Computed band gap, volume per atom and density of crystals that contain lithium

The band gap, volume per atom and density of 6 crystals that contain lithium were calculated with WC in SIESTA and are gathered in the table that follows. No calculation lies behind the mean atomic mass, which is determined by the composition given in the formula.

| crystal | mean atomic mass (u) | band gap (eV) | volume per atom (Å³) | density (g/cm³) |
|---|---|---|---|---|
| LiC (Immm) | 9 | 2.976 | 11.50 | 1.37 |
| KLiO (half-Heusler) | 21 | 2.440 | 16.07 | 2.14 |
| Li2HfF6 (P-31m) | 34 | 7.574 | 11.05 | 5.12 |
| K2LiLuCl6 (R-3m) | 47 | 4.982 | 26.42 | 2.97 |
| LiScPd2 (P4/mmm) | 66 | 0.000 | 15.19 | 7.24 |
| LiPd2Ge (Heusler) | 73 | 0.000 | 13.65 | 8.89 |

No consistent pattern links the band gap to the volume per atom among these crystals. No crystal here exceeds K2LiLuCl6 in volume per atom, and none falls below Li2HfF6, whose value of 11.05 Å³ compares with 26.42 Å³ for K2LiLuCl6.